The table lists the formation energy, density of states at the Fermi level and mean nearest-neighbour distance of 15 crystals of three elements. All values were calculated with LDA in SIESTA.

| crystal | structure | formation energy (eV/atom) | DOS at the Fermi level (states/eV per atom) | mean nearest-neighbour distance (Å) |
|---|---|---|---|---|
| CuPH4 | Cmmm | 0.271 | 0.14 | 1.7526 |
| CuAsH4 | Cmmm | 0.308 | 0.17 | 1.7815 |
| Si4Ge3C | P-43m | 0.199 | 0.04 | 2.1363 |
| ZrWC2 | P4/mmm | -0.420 | 0.35 | 2.2167 |
| YInN2 | P4/mmm | -1.226 | 0.03 | 2.3746 |
| Ge3Sn4C | P-43m | 0.372 | 0.09 | 2.4121 |
| TaMoSe4 | Cm | -0.746 | 0.54 | 2.5477 |
| CoAuSn2 | Imm2 | -0.069 | 0.56 | 2.5827 |
| TaSnSe4 | P2/m | -0.547 | 0.51 | 2.6062 |
| CuAuSn2 | Imm2 | -0.076 | 0.29 | 2.6160 |
| Cs2CuCl4 | I4/mmm | -1.693 | 0.49 | 2.6587 |
| CuIrMo2 | Pmm2 | -0.059 | 0.67 | 2.6593 |
| Cs2FeCl4 | I4/mmm | -1.768 | 0.79 | 2.7024 |
| Cd3Pd3Sb2 | Pm | -0.244 | 0.38 | 2.7273 |
| Bi2SbTe3 | P-3m1 | -0.054 | 0.59 | 3.1672 |

The density of states at the Fermi level is highest for Cs2FeCl4 and lowest for YInN2. The two values are 0.79 states/eV per atom and 0.03 states/eV per atom. In most cases, where the density of states at the Fermi level is higher, the mean nearest-neighbour distance is larger. Not all pairs follow the trend. CoAuSn2 has a higher density of states at the Fermi level than Cd3Pd3Sb2 (0.56 states/eV per atom vs. 0.38 states/eV per atom). Its mean nearest-neighbour distance is smaller, though: 2.5827 Å vs. 2.7273 Å.